**Formation energy, density and mean nearest-neighbour distance for crystals that contain cobalt**

For 9 crystals that contain cobalt we ran PET-OMat-S calculations in UPET. The table shows the resulting formation energy, density and mean nearest-neighbour distance.

| crystal | formation energy (eV/atom) | density (g/cm³) | mean nearest-neighbour distance (Å) |
|---|---|---|---|
| TiTaNbCo9 (Amm2) | -0.220 | 9.955 | 2.5363 |
| Co3Ag (Cu3Au type) | 0.349 | 9.383 | 2.6116 |
| CoCu2Sn (Heusler) | 0.189 | 9.100 | 2.6236 |
| Al5Co3Ir2 (P-6m2) | -0.006 | 8.209 | 2.5781 |
| Mn5Co4Ni (P4/mmm) | -0.062 | 8.025 | 2.4779 |
| CoSiGe (P-62m) | 0.245 | 6.375 | 2.4337 |
| CoNiIrSi6 (P3m1) | -0.429 | 6.341 | 2.3372 |
| CoNi3Si8 (R-3m) | -0.395 | 4.850 | 2.3186 |
| Al6CoNiRu (P-3m1) | -0.349 | 4.461 | 2.4578 |

CoCu2Sn comes out on top in mean nearest-neighbour distance, at 2.6236 Å, while CoNi3Si8 sits at the bottom with 2.3186 Å. If you compare pairs of crystals, the one with the larger mean nearest-neighbour distance mostly also has the higher density. Compare CoCu2Sn with TiTaNbCo9: CoCu2Sn has a larger mean nearest-neighbour distance (2.6236 Å versus 2.5363 Å), and still its density of 9.100 g/cm³ is lower than the 9.955 g/cm³ of TiTaNbCo9. Likewise, Al6CoNiRu and CoNiIrSi6 do not follow the pattern. Although the mean nearest-neighbour distance of Al6CoNiRu (2.4578 Å) is larger than that of CoNiIrSi6 (2.3372 Å), the density of Al6CoNiRu (4.461 g/cm³) is lower than that of CoNiIrSi6 (6.341 g/cm³).